Calculated Poisson's ratio, transverse speed of sound, minimum direct gap and Young's modulus: crystals that contain phosphorus

Each row holds one of 8 crystals that contain phosphorus. The columns give Poisson's ratio, transverse speed of sound, minimum direct gap and Young's modulus. The values come from calculations with r2SCAN+D3(BJ) in VASP.

\begin{tabular}{lrrrrr}
\hline
crystal & structure & Poisson's ratio & transverse speed of sound (km/s) & minimum direct gap (eV) & Young's modulus (GPa) \\
\hline
GaP & zinc blende & 0.23 & 3.76 & 2.454 & 145.9 \\
Al3GaSb2P2 & P-4m2 & 0.26 & 3.23 & 1.070 & 103.2 \\
Ga3As2P & Imm2 & 0.24 & 3.22 & 1.473 & 128.6 \\
AlGaIn2P4 & P3m1 & 0.28 & 3.19 & 1.238 & 107.3 \\
Al3Sb2P & Imm2 & 0.26 & 3.16 & 1.122 & 95.9 \\
In3As2P & Imm2 & 0.29 & 2.40 & 0.447 & 79.7 \\
In3SbAsP & Imm2 & 0.29 & 2.25 & 0.159 & 71.2 \\
In3Sb2P & Imm2 & 0.29 & 2.18 & 0.146 & 66.7 \\
\hline
\end{tabular}

Of the crystals in the table, GaP has the highest transverse speed of sound, at 3.76 km/s. The lowest transverse speed of sound belongs to In3Sb2P, at 2.18 km/s. A higher Young's modulus mostly goes with a higher transverse speed of sound. This is a tendency, not a strict rule. Compare Ga3As2P with Al3GaSb2P2. The Young's modulus of Ga3As2P is higher: 128.6 GPa against 103.2 GPa. The transverse speed of sound of Ga3As2P is lower: 3.22 km/s against 3.23 km/s. Averaged over the 4 crystals that contain gallium, the transverse speed of sound is 3.35 km/s. Averaged over the others, it is 2.50 km/s.